This section reports the change in volume per atom, maximum gap near the Fermi level and distance to the site's neighbours of 7 point defects in crystals that contain lithium. The values were calculated with the unnamed plane-wave code, using r2SCAN+D3(BJ).

<table>
<tr><th>crystal</th><th>crystal structure</th><th>defect</th><th>change in volume (%)</th><th>max. gap near the Fermi level (eV)</th><th>mean distance to neighbours (Å)</th></tr>
<tr><td>LiF</td><td>rock salt</td><td>O-doped, cell of 54 atoms</td><td>0.51</td><td>8.603</td><td>2.007</td></tr>
<tr><td>Li7TaO6</td><td>R3</td><td>Se-doped, cell of 56 atoms</td><td>4.36</td><td>3.857</td><td>2.374</td></tr>
<tr><td>Li2O</td><td>antifluorite</td><td>As-doped, cell of 48 atoms</td><td>7.34</td><td>3.492</td><td>2.293</td></tr>
<tr><td>LiTaO3</td><td>R3c</td><td>Ag-doped, cell of 70 atoms</td><td>−0.29</td><td>2.959</td><td>2.007</td></tr>
<tr><td>LiNbO3</td><td>R3c</td><td>7.14% Cu</td><td>0.50</td><td>1.659</td><td>2.368</td></tr>
<tr><td>NaLiNb2O6</td><td>R3</td><td>N-doped, cell of 40 atoms</td><td>0.50</td><td>1.473</td><td>2.193</td></tr>
<tr><td>LiAsSe2</td><td>C2/m</td><td>P-doped, cell of 32 atoms</td><td>−0.49</td><td>0.358</td><td>2.326</td></tr>
</table>

The maximum gaps near the Fermi level range from 0.358 eV for P-doped LiAsSe2 to 8.603 eV for O-doped LiF. The maximum gaps near the Fermi level roughly follow the changes in volume per atom, with the larger maximum gaps near the Fermi level found mostly among the crystals of larger change in volume per atom. A counterexample is As-doped Li2O, whose change in volume per atom (7.34 %) is larger than that of O-doped LiF (0.51 %) but whose maximum gap near the Fermi level (3.492 eV) is smaller than the value for O-doped LiF (8.603 eV).